The values of minimum optical phonon frequency, elastic constant C13 and shear modulus shown here for 14 crystals that contain selenium were obtained from calculations with Stillinger-Weber, run in LAMMPS 22 Jul 2025.

| crystal | structure | min. optical phonon at Γ (cm⁻¹) | C13 (GPa) | shear modulus (GPa) |
|---|---|---|---|---|
| Zn3Cd3Te5Se | P3m1 | 27 | 33.1 | 22 |
| Zn5Se4S | I-4m2 | 61 | 55.1 | 30 |
| Cd3SeS2 | I-4m2 | 95 | 37.5 | 38 |
| Cd7Se3S4 | R3m | 34 | 30.1 | 37 |
| Cd4Te2SeS | P3m1 | 42 | 29.4 | 25 |
| Cd3HgTe3Se | R3m | 33 | 29.1 | 20 |
| Hg7Se3S4 | R3m | 21 | 43.0 | 22 |
| Zn6Te3Se2S | P3m1 | 35 | 51.6 | 34 |
| Zn3TeSe2 | I-4m2 | 86 | 54.7 | 31 |
| Cd2Hg3Se2S3 | R3m | 33 | 37.9 | 27 |
| Hg3Te2Se | P3m1 | 33 | 32.4 | 16 |
| Hg3SeS2 | I-4m2 | 58 | 51.1 | 22 |
| Zn2Hg3Te4Se | R3m | 24 | 34.9 | 17 |
| Zn2Cd3SeS4 | R3m | 49 | 42.8 | 38 |

Of the crystals in the table, 6 contain mercury. Their mean shear modulus is 21 GPa, against 32 GPa for the others. In most pairs of crystals, the one with the higher shear modulus also has the higher minimum optical phonon frequency. A departure from this pattern is seen for Cd7Se3S4 and Hg3SeS2. Their shear moduli are 37 GPa and 22 GPa, so Cd7Se3S4 has the higher shear modulus, but the minimum optical phonon frequencies are 34 cm⁻¹ and 58 cm⁻¹, so the minimum optical phonon frequency of Cd7Se3S4 is lower.

Calculations of this kind do not show whether all of these crystals can be made, and some of them exist only on paper.